# Crystals of three elements compared by densities of states near the Fermi level

For 13 crystals of three elements, the table gives densities of states near the Fermi level as calculated with PBE in CP2K 2026.2. All structures come from an earlier relaxation with PBEsol, a different method. Mean atomic masses are taken from the formula and are not results of the calculations.

```
crystal            mean atomic mass (u)  DOS within 0.2 eV of the Fermi level (states/eV per atom)
VBO3 (R-3c)                          22                                                      0.346
TiMoB4 (Pmmm)                        31                                                      0.335
NbVS4 (Cmmm)                         45                                                      0.651
VWO4 (Cmmm)                          50                                                      0.409
ZrNbN2 (P4/mmm)                      53                                                      0.431
GaInP2 (Pmmn)                        62                                                      0.381
Ti3MoGe4 (R3)                        66                                                      0.761
TiAl2Ir (I-4m2)                      74                                                      0.452
CaPd2Ge2 (I4/mmm)                    80                                                      0.510
Cu3Pd3Sn2 (R3m)                      93                                                      0.350
SiGe2Pb (P3m1)                       95                                                      0.192
NbGa6W2 (C222)                       98                                                      0.614
GaPt2Sb (Pmn2_1)                    145                                                      0.257
```

At the top of the range, Ti3MoGe4 reaches a density of states near the Fermi level of 0.761 states/eV per atom. At the bottom stands SiGe2Pb with 0.192 states/eV per atom. Comparing the density of states near the Fermi level with the mean atomic mass row by row gives no clear pattern.